Crystals that contain oxygen: formation energy, net spin moment per atom and volume per atom

For 13 crystals that contain oxygen, the formation energy, net spin moment per atom and volume per atom were calculated with PBE+U, using VASP 6.6.1, and are given below.

```
crystal              formation energy (eV/atom)  net moment per atom (μB)  volume per atom (Å³)
VMnOF5 (P3_1)                            -2.851                     0.625                  14.8
Rb4NaFeO4 (Pmmn)                         -1.437                     0.500                  22.9
Na3TlCoO3 (Cc)                           -1.298                     0.375                  17.0
MgMn5O8 (C2)                             -2.200                     0.357                  11.6
MgFeMo2O8 (C2/m)                         -2.212                     0.333                  14.1
Li4FeTe3O12 (P2)                         -1.815                     0.217                  11.3
Fe2Pd3Ge4O14 (P321)                      -1.355                     0.174                  12.3
MnFePtO4 (Imma)                          -1.468                     0.143                  12.3
Li5Mn2Fe5O12 (C2)                        -1.924                     0.042                   9.5
SrV2Ru2O9 (Cmc2_1)                       -1.994                     0.032                  12.4
RbVOF4 (Pnma)                            -2.952                     0.000                  17.3
Ca3Fe2W2O12 (Pm)                         -2.537                     0.000                  12.4
K2Co2O3 (P2_1/c)                         -1.384                     0.000                  15.3
```

The volume per atom and the net spin moment per atom appeared unrelated across the table. Although Na3TlCoO3 and RbVOF4 were almost equal in volume per atom (17.0 Å³ and 17.3 Å³), their net spin moment per atom was not: 0.375 μB for Na3TlCoO3 and 0.000 μB for RbVOF4.